Crystals of space group Cm: volume per atom, maximum zone-centre phonon frequency without LO shift, density of states near the Fermi level and density

Using PBE as implemented in CP2K, the volume per atom, maximum zone-centre phonon frequency without LO shift, density of states near the Fermi level and density were calculated for 6 crystals of space group Cm. The results are shown below.

| crystal | volume per atom (Å³) | max. phonon at Γ, no LO shift (cm⁻¹) | DOS within 0.2 eV of the Fermi level (states/eV per atom) | density (g/cm³) |
|---|---|---|---|---|
| CuAgGeTe3 | 30.59 | 202 | 0.2 | 5.7 |
| SiSnPb | 33.20 | 303 | 0.1 | 5.9 |
| Al3AgSn | 19.55 | 316 | 0.4 | 5.2 |
| SiGe3Pb2 | 29.20 | 342 | 0.1 | 6.3 |
| CrWP4 | 13.96 | 522 | 0.2 | 7.1 |
| SiSnC | 18.85 | 884 | 0.2 | 4.7 |

If we order the crystals by maximum zone-centre phonon frequency without LO shift, the volume per atom mostly falls along the list. Not every pair follows this. Although SiSnPb has a higher maximum zone-centre phonon frequency without LO shift than CuAgGeTe3 (303 cm⁻¹ against 202 cm⁻¹), its volume per atom is larger (33.20 Å³ against 30.59 Å³).